For 12 crystals of two elements, Fermi velocity, density of states near the Fermi level and maximum zone-centre phonon frequency without LO shift were computed with GPAW at the PBEsol level and are collected below.

```
crystal               mean Fermi velocity (×10⁵ m/s)  DOS within 0.2 eV of the Fermi level (states/eV per atom)  max. phonon at Γ, no LO shift (cm⁻¹)
ZrP (rock salt)                                 7.86                                                      0.457                                   334
NbMo (R-3m)                                     5.85                                                      0.897                                   234
YAu (CsCl type)                                 6.10                                                      0.593                                   105
CuW (CsCl type)                                 3.99                                                      1.073                                   205
Li3Au (Fm-3m)                                   7.25                                                      0.330                                   376
LaNi2 (P6/mmm)                                  2.18                                                      1.108                                   248
NbMo3 (Cmmm)                                    7.12                                                      0.504                                   264
TiSi2 (Immm)                                    5.96                                                      0.457                                   318
Co3Pt (Cu3Au type)                              3.30                                                      1.194                                   224
TiN (rock salt)                                 7.36                                                      0.401                                   537
Al2Pd (antifluorite)                           10.57                                                      0.384                                   284
ZrN (rock salt)                                10.43                                                      0.324                                   503
```

Crystals with a higher maximum zone-centre phonon frequency without LO shift tend to have a lower density of states near the Fermi level. For LaNi2 and YAu, the trend is reversed: 248 cm⁻¹ against 105 cm⁻¹ in maximum zone-centre phonon frequency without LO shift, but 1.108 states/eV per atom against 0.593 states/eV per atom in density of states near the Fermi level, so the density of states near the Fermi level of LaNi2 is higher. ZrP and Al2Pd also deviate from this trend. Although ZrP has the higher maximum zone-centre phonon frequency without LO shift (334 cm⁻¹ against 284 cm⁻¹ for Al2Pd), its density of states near the Fermi level is higher, at 0.457 states/eV per atom compared with 0.384 states/eV per atom.